Using VASP 6.6.1 with HSEsol, we obtained the band gaps of 12 crystals that contain copper, listed in the table below. Before these calculations, all structures were relaxed with a different method, r2SCAN. The mean atomic mass is not a result of the calculations. It follows directly from the formula.

```
crystal      structure  band gap (eV)  mean atomic mass (u)
ScCuNF            P3m1            2.3                  35.4
CoCu2SiS4        I-42m            1.8                  42.8
ZnCuSn2O6           R3            0.0                  46.2
Cu2GeS3             Cc            1.2                  49.3
InCu3O2           Cmme            0.0                  56.2
CuPSe             Pnma            0.0                  57.8
Cu7AuO4           P2/m            1.8                  58.8
InCuSeS             Cc            0.9                  72.3
ZnCu2GeSe4       I-42m            0.8                  72.6
TaCu3Se2S2        Cmm2            2.6                  74.2
CuAgHgSnSe4        I-4            0.2                 100.8
CdCu2GeTe4         I-4            0.4                 102.8
```

Across the table, the mean atomic mass and the band gap vary without a clear connection. For CuPSe the mean atomic mass is 57.8 u and the band gap 0.0 eV. For Cu7AuO4 the values are 58.8 u and 1.8 eV, close in the first and clearly different in the second.